### Table of volume per atom and minimum optical phonon frequency for crystals of space group P4/mmm that contain selenium

The volume per atom and minimum optical phonon frequency given here for 16 crystals of space group P4/mmm that contain selenium are calculated values, obtained with PET-OMat-S in UPET 0.3.1.

```json
[
  {"crystal": "WSeO6", "volume per atom (Å³)": 13.6, "min. optical phonon at Γ (cm⁻¹)": -283},
  {"crystal": "ZrCdSeO2", "volume per atom (Å³)": 18.8, "min. optical phonon at Γ (cm⁻¹)": -243},
  {"crystal": "MoSeO2", "volume per atom (Å³)": 18.3, "min. optical phonon at Γ (cm⁻¹)": -222},
  {"crystal": "WSeO2", "volume per atom (Å³)": 18.7, "min. optical phonon at Γ (cm⁻¹)": -189},
  {"crystal": "ZrPbSeO2", "volume per atom (Å³)": 19.3, "min. optical phonon at Γ (cm⁻¹)": -174},
  {"crystal": "KLaTi2Se6", "volume per atom (Å³)": 25.5, "min. optical phonon at Γ (cm⁻¹)": -147},
  {"crystal": "NaBiSe2", "volume per atom (Å³)": 26.4, "min. optical phonon at Γ (cm⁻¹)": -142},
  {"crystal": "Zn2Ge2Te3Se", "volume per atom (Å³)": 24.6, "min. optical phonon at Γ (cm⁻¹)": -101},
  {"crystal": "Sn2SeS", "volume per atom (Å³)": 26.4, "min. optical phonon at Γ (cm⁻¹)": -87},
  {"crystal": "Ba2NbAlSe6", "volume per atom (Å³)": 27.0, "min. optical phonon at Γ (cm⁻¹)": -86},
  {"crystal": "SrSn2PbSe6", "volume per atom (Å³)": 30.0, "min. optical phonon at Γ (cm⁻¹)": -84},
  {"crystal": "Ba2TaAlSe6", "volume per atom (Å³)": 26.9, "min. optical phonon at Γ (cm⁻¹)": -66},
  {"crystal": "Zn3PtTeSe3", "volume per atom (Å³)": 20.1, "min. optical phonon at Γ (cm⁻¹)": -44},
  {"crystal": "K3BaSe2Cl", "volume per atom (Å³)": 40.3, "min. optical phonon at Γ (cm⁻¹)": -43},
  {"crystal": "Pb4Se3S", "volume per atom (Å³)": 29.3, "min. optical phonon at Γ (cm⁻¹)": -42},
  {"crystal": "Cd2SeS", "volume per atom (Å³)": 22.3, "min. optical phonon at Γ (cm⁻¹)": 31}
]
```

Values of volume per atom extend from 13.6 Å³, calculated for WSeO6, up to 40.3 Å³, calculated for K3BaSe2Cl. Crystals with a higher minimum optical phonon frequency tend to have a larger volume per atom as well. One departure is seen for Cd2SeS, whose minimum optical phonon frequency of 31 cm⁻¹ is higher than the -86 cm⁻¹ of Ba2NbAlSe6, while its volume per atom of 22.3 Å³ is smaller than the 27.0 Å³ of Ba2NbAlSe6.

Imaginary phonon frequencies are listed in the table as negative values. Their presence shows that the structure is not stable in the given form.